Crystals that contain tin: density and mean nearest-neighbour distance

Below are calculated density and mean nearest-neighbour distance for 11 crystals that contain tin. Method: RPBE, program: Quantum ESPRESSO 7.5. The mean atomic mass column isn't a calculated result. It follows directly from the formula.

| crystal | density (g/cm³) | mean nearest-neighbour distance (Å) | mean atomic mass (u) |
|---|---|---|---|
| GeSnO4 (I-4m2) | 5.512 | 1.9567 | 42.6 |
| SrSnO3 (cubic perovskite) | 5.931 | 2.2441 | 50.9 |
| Si2Sn (Imma) | 3.828 | 2.4665 | 58.3 |
| Ge3Sn4C (P-43m) | 5.463 | 2.4703 | 88.1 |
| SiGeSn (Pmma) | 4.463 | 2.5269 | 73.1 |
| Ni2AgSn (Heusler) | 9.306 | 2.7114 | 86.0 |
| SiSn3 (P3m1) | 4.841 | 2.7182 | 96.1 |
| GeSn3 (P3m1) | 5.188 | 2.7719 | 107.2 |
| InPtSn (half-Heusler) | 10.200 | 2.8299 | 142.9 |
| LaFePtSn2 (I-4m2) | 8.761 | 2.8492 | 125.5 |
| Li2AgSn (Heusler) | 5.478 | 2.8713 | 60.1 |

Li2AgSn has the largest mean nearest-neighbour distance in the table at 2.8713 Å, and GeSnO4 the smallest at 1.9567 Å. As a rule, though with exceptions, the mean nearest-neighbour distance is larger where the mean atomic mass is higher. This does not hold for SiSn3 and Li2AgSn, though: the mean atomic mass of SiSn3 is higher (96.1 u compared with 60.1 u), yet its mean nearest-neighbour distance is smaller than that of Li2AgSn (2.7182 Å compared with 2.8713 Å).